Summary of defect formation energy, density of states near the Fermi level and outward shift of the neighbours for point defects in crystals that contain nitrogen

This memo covers 17 point defects in crystals that contain nitrogen. Their defect formation energy, density of states near the Fermi level and outward shift of the neighbours were calculated with the unnamed code using r2SCAN, and the results are tabulated below.

| crystal | crystal structure | defect | defect formation energy (eV) | DOS within 0.4 eV of the Fermi level (states/eV per atom) | mean outward shift of neighbours (Å) |
|---|---|---|---|---|---|
| ScN | rock salt | N vacancy, cell of 53 atoms | -0.551 | 0.08 | 0.083 |
| In6PN5 | P3m1 | N vacancy (site 4 of 5), cell of 35 atoms | 1.929 | 0.12 | -0.056 |
| TaNb4N5 | P-6m2 | Ta vacancy, cell of 39 atoms | 3.872 | 0.19 | 0.076 |
| TaNbN2 | Amm2 | Ta vacancy, +3% biaxial strain in the (11-20) plane, cell of 31 atoms | 2.371 | 0.21 | 0.110 |
| Ti2AlN3 | C2/m | Al vacancy, cell of 35 atoms | 0.597 | 0.23 | 0.149 |
| Hf2TiCN2 | I4/mmm | N vacancy, cell of 29 atoms | 3.878 | 0.27 | 0.051 |
| TiNbCN | C2/m | Ti vacancy, cell of 31 atoms | 4.320 | 0.30 | 0.083 |
| Sc4InN3 | P6_3/mmc | Sc-on-In antisite, cell of 48 atoms | 1.678 | 0.36 | 0.034 |
| Zr2HfTi2N5 | C2/m | Hf-on-Zr antisite, cell of 30 atoms | 0.000 | 0.36 | -0.031 |
| CrMoCN | P-6m2 | C-on-N antisite, cell of 32 atoms | 0.911 | 0.37 | -0.001 |
| MoN | P6_3mc | N vacancy (site 1 of 2), cell of 31 atoms | 1.942 | 0.37 | 0.044 |
| TaW7N8 | Pm | W vacancy (site 2 of 7), cell of 31 atoms | -2.766 | 0.38 | 0.052 |
| TaWN2 | Pmm2 | W-on-Ta antisite, cell of 32 atoms | 2.386 | 0.39 | 0.000 |
| Ti5SnN6 | C2/m | Sn-on-Ti antisite (site 2 of 3), cell of 24 atoms | 6.938 | 0.43 | -0.002 |
| TiMo7N8 | P3m1 | Ti-on-Mo antisite (site 1 of 3), cell of 32 atoms | -2.515 | 0.43 | -0.016 |
| ZrHfN | Pmn2_1 | Hf vacancy, cell of 23 atoms | 4.002 | 0.52 | 0.055 |
| Zr6CN3 | R3 | C-on-N antisite (site 3 of 3), cell of 30 atoms | 2.052 | 0.55 | 0.016 |

The outward shift of the neighbours shows no clear dependence on the defect formation energy in these results. All defects are taken as neutral. Energies refer to exchange of atoms with the pure elements.